**Computed change in volume per atom and distance to the site's neighbours for point defects in crystals that contain silicon**

The change in volume per atom and distance to the site's neighbours in this table came from PBEsol calculations run in VASP 6.6.1, one for each of the 8 point defects in crystals that contain silicon.

```
crystal  crystal structure                                                               defect  change in volume (%)  mean distance to neighbours (Å)
Si3C                  P3m1                                            P-doped, cell of 36 atoms                 3.807                             2.33
SnSiO4                Cmmm  Al-doped, +1.5% biaxial strain in the (001) plane, cell of 24 atoms                 1.269                             1.94
PdPtSi2             P2_1/m                                                             12.5% Ge                 1.144                             2.64
TiSi2                 Fddd                                                               25% Nb                 0.991                             2.68
Pd2SiGe             P2_1/m                                                             12.5% Zn                -0.040                             2.64
NbWSiC                Pmm2                                                              12.5% N                -0.354                             2.19
Si3Sn                 P2/m                                                              8.33% P                -1.039                             2.47
Si3Sn5                  Cm                                                                 5% C                -4.655                             2.29
```

The largest change in volume per atom in the table belonged to P-doped Si3C (3.807 %), and the smallest change in volume per atom belonged to Si3Sn5 with 5% C (-4.655 %). Between change in volume per atom and distance to the site's neighbours we found no clear relation in this table. Averaged over the 3 crystals that contain tin, the change in volume per atom came to -1.475 %, and over the rest to 1.110 %.